# Calculated effective electron mass, band gap and effective hole mass of crystals of two elements

Listed here are 6 crystals of two elements with their effective electron mass, band gap and effective hole mass. The values were calculated with WC, using PySCF. Before these calculations, the structures were relaxed with r2SCAN. The mean atomic mass is not a calculated result but follows directly from the formula.

| crystal | electron mass (mₑ) | band gap (eV) | hole mass (mₑ) | mean atomic mass (u) |
|---|---|---|---|---|
| BAs (zinc blende) | 0.3 | 1.119 | 0.232 | 42.9 |
| BP (zinc blende) | 0.3 | 1.187 | 0.281 | 20.9 |
| BN (zinc blende) | 0.4 | 4.371 | 0.518 | 12.4 |
| HfO2 (fluorite) | 0.8 | 3.956 | 0.720 | 70.2 |
| Cs3Sb (Fm-3m) | 0.2 | 0.650 | 0.734 | 130.1 |
| Cs3As (Fm-3m) | 0.2 | 0.631 | 0.950 | 118.4 |

As a rule, though not without exceptions, the crystals whose mean atomic mass is higher also have the larger effective hole mass. One exception is BAs: its mean atomic mass of 42.9 u is higher than the 12.4 u of BN, but its effective hole mass, 0.232 mₑ, is smaller than that of BN, 0.518 mₑ.